Listed in the table are the band gap and mean nearest-neighbour distance of 19 crystals that contain lanthanum, computed with PBE using the VASP code. The column with the mean atomic mass follows from the formula alone, not from the calculations.

```
crystal      structure  band gap (eV)  mean atomic mass (u)  mean nearest-neighbour distance (Å)
KLaTeS             R3m          1.755                 84.42                                3.123
LaZnAg           P-6m2          0.000                104.05                                2.928
LaZn5           P6/mmm          0.000                 77.63                                2.744
LaInPtSi2         Pmm2          0.000                101.00                                2.662
LaAlPt2Si       P4/nmm          0.000                116.83                                2.654
LaZnSbO         P4/nmm          0.000                 85.51                                2.580
La2S2O            Pnma          2.173                 71.59                                2.580
LaAl3Ni           I4mm          0.000                 55.71                                2.565
LaBi2ClO4       P4/mmm          1.292                 82.04                                2.450
LaYO3             Pnma          4.418                 55.16                                2.286
RbLaZrHfO6          Cm          3.221                 59.01                                2.200
La2ScTiO6       P4/mmm          0.000                 46.66                                2.157
LiLaSn2O6        I-42m          1.902                 47.93                                2.151
La2MgO4         I4/mmm          2.500                 52.30                                2.142
La2YAlO6         P-6m2          3.446                 48.97                                2.123
LaLu2AlO6         Amm2          3.465                 61.18                                2.105
La4HfTi3O14       R-3m          2.936                 50.08                                2.085
NaLaTi2O6        I-42m          2.051                 35.36                                2.077
La2CrAlO6          R-3          1.810                 45.28                                2.032
```

KLaTeS stands out with the largest mean nearest-neighbour distance in the table (3.123 Å), while the smallest mean nearest-neighbour distance belongs to La2CrAlO6 (2.032 Å). Crystals with a larger mean nearest-neighbour distance tend to have a higher mean atomic mass as well, although the trend is not strict. Not every pair follows this pattern. Compare KLaTeS and LaAlPt2Si: KLaTeS has the larger mean nearest-neighbour distance, 3.123 Å to 2.654 Å, and still its mean atomic mass, 84.42 u, is lower than the 116.83 u of LaAlPt2Si. Band gaps calculated with PBE are usually smaller than measured ones.